Results for point defects in crystals that contain nickel: change in volume per atom, density of states near the Fermi level and distance to the site's neighbours

The table gives change in volume per atom, density of states near the Fermi level and distance to the site's neighbours for 12 point defects in crystals that contain nickel, calculated with LDA in the unnamed code.

```
crystal,crystal structure,defect,change in volume (%),DOS within 0.4 eV of the Fermi level (states/eV per atom),mean distance to neighbours (Å)
LiNiCu2,P4/mmm,"Mg-doped, cell of 32 atoms",1.52,0.430,2.5148
Al8Co3Ni4Rh,P4/mmm,6.25% Cd,1.57,0.496,2.7037
Co4NiSi10,R-3m,10% Sn,5.59,0.305,2.7149
MnFeNiPt,P4mm,"Ag-doped, cell of 32 atoms",1.43,0.997,2.6300
Fe3Ni3Se8,C2/m,"Co-doped, cell of 28 atoms",-0.35,0.840,2.4009
NiPtSi2,Pmn2_1,"Co-doped, cell of 32 atoms",-0.28,0.265,2.5284
Ni4AgAuSn4,Pm,12.5% As,-1.62,0.381,2.3719
AlNi,CsCl type,"Cu-doped, cell of 32 atoms",-0.62,0.445,2.4735
Ni,fcc,"Au-doped, cell of 27 atoms",2.64,1.508,2.4973
FeNiPt2,P4/mmm,"Cu-doped, cell of 32 atoms",0.25,1.016,2.6449
Co3Ni2Si10,C2/m,"Fe-doped, cell of 30 atoms",-0.07,0.281,2.2749
CoNiPd2Ge4,Pm,6.25% Ga,-0.14,0.339,2.5638
```

- The change in volume per atom and the density of states near the Fermi level show no obvious connection here.
- The 3 crystals that contain iron have a mean density of states near the Fermi level of 0.951 states/eV per atom. The others average 0.494 states/eV per atom.
- The lowest density of states near the Fermi level is that of Co-doped NiPtSi2, 0.265 states/eV per atom. The highest is that of Au-doped Ni, 1.508 states/eV per atom.